Substitution energy, change in volume per atom and distance to the site's neighbours of germanium-doped crystals that contain platinum

The following table holds calculated substitution energy, change in volume per atom and distance to the site's neighbours for 7 germanium-doped crystals that contain platinum. We run all calculations with PBE in VASP 6.6.1.

```
crystal     crystal structure                      defect  substitution energy (eV)  change in volume (%)  mean distance to neighbours (Å)
AlPt3                  I4/mcm  Ge-doped, cell of 32 atoms                     1.476                  0.42                            2.797
AlCuPt2                P4/mmm  Ge-doped, cell of 32 atoms                     1.630                  0.43                            2.741
PtIrSi2                Pmn2_1  Ge-doped, cell of 32 atoms                     0.658                  0.61                            2.638
MnPtSb           half-Heusler  Ge-doped, cell of 24 atoms                     0.265                 -1.76                            2.608
Li4Ga2PdPt                R3m  Ge-doped, cell of 32 atoms                     0.041                 -0.17                            2.603
InPt5P                 P4/mmm  Ge-doped, cell of 28 atoms                     0.243                  0.94                            2.522
LiPtF6                    R-3  Ge-doped, cell of 32 atoms                    -4.173                 -1.78                            1.839
```

Ge-doped AlPt3 shows the largest distance to the site's neighbours in the table, at 2.797 Å, while Ge-doped LiPtF6 has the smallest, at 1.839 Å. The table shows a tendency for distance to the site's neighbours and substitution energy to rise together. One departure is seen for Ge-doped AlPt3, whose distance to the site's neighbours of 2.797 Å is larger than the 2.741 Å of Ge-doped AlCuPt2, while its substitution energy of 1.476 eV is lower than the 1.630 eV of Ge-doped AlCuPt2.

We treat the defects as neutral and compute their energies for atom exchange with the pure elements.